## Maximum shift of a host atom, maximum gap near the Fermi level, defect formation energy and outward shift of the neighbours of point defects in crystals that contain aluminium

Here we have 9 point defects in crystals that contain aluminium, and for each one the maximum shift of a host atom, maximum gap near the Fermi level, defect formation energy and outward shift of the neighbours were calculated with r2SCAN, using VASP 6.6.1.

```
crystal,crystal structure,defect,max. shift of a host atom (Å),max. gap near the Fermi level (eV),defect formation energy (eV),mean outward shift of neighbours (Å)
Y3AlN4,P-43m,"N vacancy, cell of 31 atoms",0.24,0.4,3.3,0.24
Al2SiO5,Pnma,"Si-on-Al antisite (6-fold site), cell of 32 atoms",0.09,5.6,5.8,-0.06
AlInSbP,Pmm2,"Al-on-In antisite, cell of 32 atoms",0.14,0.6,-0.3,-0.14
AlIn3P4,P-43m,"P vacancy, cell of 31 atoms",0.45,1.3,3.4,-0.15
AlIn2AsP2,Imm2,"Al vacancy, cell of 29 atoms",0.19,1.4,5.1,-0.16
AlInO3,R3c,"In vacancy, cell of 39 atoms",0.19,2.4,8.6,0.13
AlP,Pa-3,"Al vacancy, cell of 31 atoms",0.54,0.5,4.2,0.13
Al2GaInN4,Pm,"Al vacancy (site 2 of 2), cell of 31 atoms",0.35,1.3,9.0,0.29
ScAl2InO6,R3,"Al vacancy (site 1 of 2), cell of 39 atoms",0.36,3.4,13.0,0.18
```

If you run down the column, the Si-on-Al antisite in Al2SiO5 has the largest maximum gap near the Fermi level at 5.6 eV, and the N vacancy in Y3AlN4 has the smallest at 0.4 eV. Looking across the table, a larger maximum gap near the Fermi level tends to come with a higher defect formation energy.

The tendency does not hold for every pair. The Si-on-Al antisite in Al2SiO5 has the larger maximum gap near the Fermi level (5.6 eV against 1.3 eV for the Al vacancy in Al2GaInN4), yet its defect formation energy of 5.8 eV is lower than that of the Al vacancy in Al2GaInN4, at 9.0 eV. The mean maximum gap near the Fermi level is 3.8 eV for the 3 crystals that contain oxygen and 0.9 eV for all the rest. The defects here are neutral, and their energies are for atoms exchanged with the pure elements.